For 7 films that contain vanadium, the work function and density of states near the Fermi level were calculated with MS2 using GPAW, and the table gives the results. Structures come from a prior relaxation with PBE.

| crystal | crystal structure | film | work function (eV) | DOS within 0.2 eV of the Fermi level (states/eV per atom) |
|---|---|---|---|---|
| HfVAs(001) | – | 7 Å, As at the surface | 2.86 | 0.6 |
| VB2(11-20) | P6/mmm | 7.5 Å | 5.16 | 0.3 |
| HfVPb(001) | – | 7 Å, Pb at the surface | 3.73 | 1.2 |
| TaNb3V2N6(10-10) | P-62m | 4.3 Å | 3.84 | 0.8 |
| HfVGa(001) | – | 7 Å, Ga at the surface | 3.60 | 0.6 |
| VP(10-10) | NiAs type | 5.4 Å | 4.93 | 0.9 |
| HfVGe(001) | – | 7 Å, Ge at the surface | 3.26 | 0.7 |

The largest work function in the table belongs to VB2(11-20), at 5.16 eV, and the smallest to HfVAs(001), at 2.86 eV. The density of states near the Fermi level and the work function vary here without an evident connection. Split by whether they contain hafnium, the crystals differ in mean work function: 3.36 eV for those 4, 4.64 eV for the others.